**Computed band gap, electron affinity and ionisation energy for films that contain selenium**

For 20 films that contain selenium, we calculated the band gap, electron affinity and ionisation energy with r2SCAN+rVV10, using VASP 6.6.1. The results are collected in the table below. The crystal structures had been relaxed with r2SCAN before these calculations.

```
crystal,crystal structure,film,band gap (eV),electron affinity (eV),ionisation energy (eV)
MgSe(11-20),–,"8 Å, Se at the surface",3.474,3.1,6.602
Mg2SeS(110),P4/mmm,5.3 Å,3.427,2.5,5.963
Mg2TeSe(11-20),–,"8 Å, Te at the surface",3.235,3.1,6.348
Ca3SeS2(11-20),P-6m2,10.0 Å,2.387,2.2,4.628
MgCdSe2(11-20),R3m,10.8 Å,2.306,3.9,6.204
CdSe(110),zinc blende,4.3 Å,2.244,3.8,5.994
Bi2SeO2(101),I4/mmm,7.4 Å,2.182,2.8,4.992
ThSeO(100),P4/nmm,10.0 Å,1.821,2.7,4.541
Cd2TeSe(100),Pmn2_1,8.9 Å,1.770,4.0,5.781
CdPbSeS(11-20),P3m1,8.1 Å,1.729,3.9,5.608
SnPb2Se3(100),I4/mmm,4.3 Å,1.580,3.4,4.937
Cd5TeSe2S2(100),I-4m2,8.6 Å,1.496,4.2,5.664
HgSe(10-10),P3_121,9.8 Å,1.490,4.6,6.087
Sn4PbSe5(100),I4/mmm,4.2 Å,1.383,3.5,4.921
PbSe(110),rock salt,8.8 Å,1.358,3.5,4.809
GeSnSeS(11-20),R3m,8.0 Å,1.057,3.9,4.940
GeSnTeSe(11-20),R3m,8.4 Å,0.931,4.0,4.976
Hg2TeSe(11-20),R3m,9.1 Å,0.869,4.5,5.320
PdTeSe(11-20),P3m1,3.9 Å,0.682,4.1,4.806
GeSb2Te2Se2(10-11),R-3m,10.6 Å,0.204,4.4,4.629
```

The band gap ranges from 0.204 eV for GeSb2Te2Se2(10-11) to 3.474 eV for MgSe(11-20). The band gap and the electron affinity broadly move in opposite directions: a larger band gap usually goes with a smaller electron affinity. Cd2TeSe(100) runs against this trend. Its band gap is larger than that of PbSe(110) (1.770 eV against 1.358 eV), yet its electron affinity is larger (4.0 eV against 3.5 eV). The tendency likewise fails for MgCdSe2(11-20) and SnPb2Se3(100). At 2.306 eV, the band gap of MgCdSe2(11-20) is larger than the 1.580 eV of SnPb2Se3(100), while its electron affinity, at 3.9 eV, is larger than that of SnPb2Se3(100) (3.4 eV).